## Crystals of two elements and their calculated Fermi velocity and density of states near the Fermi level

The following table summarizes the Fermi velocity and density of states near the Fermi level of 6 crystals of two elements, as calculated with VASP at the r2SCAN level. The atomic positions and cell parameters had been optimized with r2SCAN+D3(BJ) before these calculations were performed.

```
crystal    structure  mean Fermi velocity (×10⁵ m/s)  DOS within 0.2 eV of the Fermi level (states/eV per atom)
YCl             R-3m                           0.958                                                      1.810
ScCl            R-3m                           1.114                                                      1.623
HgF      zinc blende                           6.264                                                      0.389
HgF         wurtzite                           7.439                                                      0.265
TaS2       CdI2 type                           5.262                                                      0.509
LaCl            R-3m                           0.973                                                      1.616
```

Crystals with a higher Fermi velocity tend to have a lower density of states near the Fermi level. An exception is found for ScCl and LaCl. The Fermi velocity of ScCl is higher (1.114 ×10⁵ m/s against 0.973 ×10⁵ m/s), yet its density of states near the Fermi level is higher (1.623 states/eV per atom against 1.616 states/eV per atom). The mean density of states near the Fermi level amounts to 1.683 states/eV per atom for the 3 crystals that contain chlorine and to 0.388 states/eV per atom for the others. The density of states near the Fermi level ranges from 0.265 states/eV per atom for HgF (wurtzite) to 1.810 states/eV per atom for YCl.